This table gives the change in volume per atom, distance to the site's neighbours and density of states near the Fermi level of 15 point defects in crystals that contain silicon. The figures were calculated, using PBE within VASP 6.6.1.

| crystal | crystal structure | defect | change in volume (%) | mean distance to neighbours (Å) | DOS within 0.4 eV of the Fermi level (states/eV per atom) |
|---|---|---|---|---|---|
| Si3C | P-4m2 | 3.33% Sb | 1.6 | 2.488 | 0.12 |
| WSi2 | I4/mmm | 10% As | 1.8 | 2.679 | 0.21 |
| SiC | Pmm2 | H-doped, +2.4% biaxial strain in the (010) plane, cell of 32 atoms | −0.4 | 2.030 | 0.21 |
| Ta3NbSi4C8 | P3m1 | 8.33% Sb | 1.7 | 2.164 | 0.23 |
| NiSi2 | fluorite | Co-doped, cell of 24 atoms | −1.1 | 2.321 | 0.26 |
| PdPtSi2 | Pmn2_1 | 6.25% Sb | 2.5 | 2.763 | 0.29 |
| HfSi2 | Fddd | Ta-doped, cell of 36 atoms | −0.9 | 2.938 | 0.30 |
| HfTiSi4 | Amm2 | 25% Ga | 2.5 | 2.697 | 0.30 |
| NiPtSi2 | Pmc2_1 | 12.5% Cu | 0.6 | 2.591 | 0.31 |
| Pt4Si3Ge | Pm | 16.7% Bi, −3% biaxial strain in the (001) plane | 14.2 | 3.019 | 0.38 |
| TiSi2 | Fddd | 25% Sb, +2.4% biaxial strain in the (001) plane | 5.4 | 2.765 | 0.39 |
| Al2Si | I4/mmm | Zn-doped, cell of 27 atoms | 1.3 | 2.842 | 0.41 |
| HfTiSi2 | P2_1/m | 25% Zr, +3% biaxial strain in the (100) plane | 0.3 | 2.762 | 0.41 |
| TiSi | Pnma | 12.5% Sc | 2.5 | 2.687 | 0.46 |
| LaSi2 | I4_1/amd | Lu-doped, cell of 30 atoms | −1.5 | 3.176 | 0.50 |

The density of states near the Fermi level ranges from 0.12 states/eV per atom for Si3C with 3.33% Sb up to 0.50 states/eV per atom for Lu-doped LaSi2. The density of states near the Fermi level and the distance to the site's neighbours tend to rise together: a higher density of states near the Fermi level mostly goes with a larger distance to the site's neighbours. The trend does not hold for TiSi with 12.5% Sc and Ta-doped HfSi2. Although the density of states near the Fermi level of TiSi with 12.5% Sc is higher (0.46 states/eV per atom against 0.30 states/eV per atom), its distance to the site's neighbours of 2.687 Å is smaller than the 2.938 Å of Ta-doped HfSi2.